Crystals that contain sodium: densities of states near the Fermi level

This table gives calculated values of the densities of states near the Fermi level for 14 crystals that contain sodium. The calculations used WC as implemented in GPAW 26.7.0. The geometries come from an earlier relaxation with PBEsol. Mean atomic masses are given for reference. They follow from the chemical formulas and are not results of the calculations.

| crystal | DOS within 0.2 eV of the Fermi level (states/eV per atom) | mean atomic mass (u) |
|---|---|---|
| NaCoF3 (Cmcm) | 0.97 | 28 |
| NaFeF3 (Cmcm) | 0.66 | 27 |
| NaLiFe2As2 (P4mm) | 0.56 | 49 |
| Na3In (I4/mmm) | 0.55 | 46 |
| Cs2NaMnF6 (Fm-3m) | 0.49 | 46 |
| Na3SbAs2Cl2 (Fmm2) | 0.38 | 51 |
| NaLiFe2Bi2 (P4mm) | 0.38 | 93 |
| NaHg2 (cubic Laves) | 0.36 | 141 |
| NaCd2 (cubic Laves) | 0.34 | 83 |
| NaAg4Sb2 (R-3m) | 0.29 | 100 |
| NaAg2 (cubic Laves) | 0.27 | 80 |
| NaAu2 (cubic Laves) | 0.23 | 139 |
| NaInO (P4/mmm) | 0.23 | 51 |
| NaW2O6 (Fm-3m) | 0.15 | 54 |

There is a tendency for the mean atomic mass to be lower where the density of states near the Fermi level is higher. The trend does not hold everywhere. Compared with NaW2O6, NaHg2 has a higher density of states near the Fermi level (0.36 states/eV per atom against 0.15 states/eV per atom), but its mean atomic mass is higher (141 u against 54 u). The highest density of states near the Fermi level in the table belongs to NaCoF3 (0.97 states/eV per atom), the lowest to NaW2O6 (0.15 states/eV per atom). Of the crystals listed, 3 contain fluorine. Their mean density of states near the Fermi level is 0.71 states/eV per atom, while that of the others is 0.34 states/eV per atom.